In this section I turn to 6 sheets that contain iodine. Their band gap and electron affinity, as listed below, come from calculations with LDA that I carried out in CP2K. The geometries come from an earlier relaxation with PBE+D3(BJ).

| crystal | form | band gap (eV) | electron affinity (eV) |
|---|---|---|---|
| NiI2 | single layer | 0.15 | 5.102 |
| CrI3 | 2 layers | 0.96 | 4.858 |
| MgCdI4 | 4 layers | 2.19 | 4.341 |
| PbI2 | 2 layers | 2.27 | 4.226 |
| NaGeI3 | 2 layers | 2.54 | 3.659 |
| CaMg2I6 | 2 layers | 3.49 | 3.304 |

Sorted by band gap, the crystals follow the sequence obtained by sorting by electron affinity, but read backwards.